This table holds calculated minimum direct gap, effective electron mass, density and formation energy for 7 crystals that contain magnesium. The calculations used LDA as implemented in SIESTA 5.4.2.

```
crystal,minimum direct gap (eV),electron mass (mₑ),density (g/cm³),formation energy (eV/atom)
Mg3TeSeS (P3m1),1.5,0.204,3.212,-1.1688
MgPbS2 (R-3m),1.4,0.296,5.789,-1.1006
Mg5TeSe4 (I-4m2),2.1,0.184,3.471,-1.1662
Mg2PI (P3m1),1.2,0.186,2.957,-0.7452
Mg2Zn3O5 (R3m),1.6,0.240,4.687,-2.2409
Mg2CdHg2S5 (I-4m2),1.0,0.134,5.038,-0.8620
MgBeO2 (P3m1),4.7,0.429,2.941,-2.8350
```

Where the formation energy is higher, the minimum direct gap is usually smaller. Mg5TeSe4 has a higher formation energy than Mg3TeSeS (-1.1662 eV/atom against -1.1688 eV/atom). Its minimum direct gap is nevertheless larger: 2.1 eV against 1.5 eV.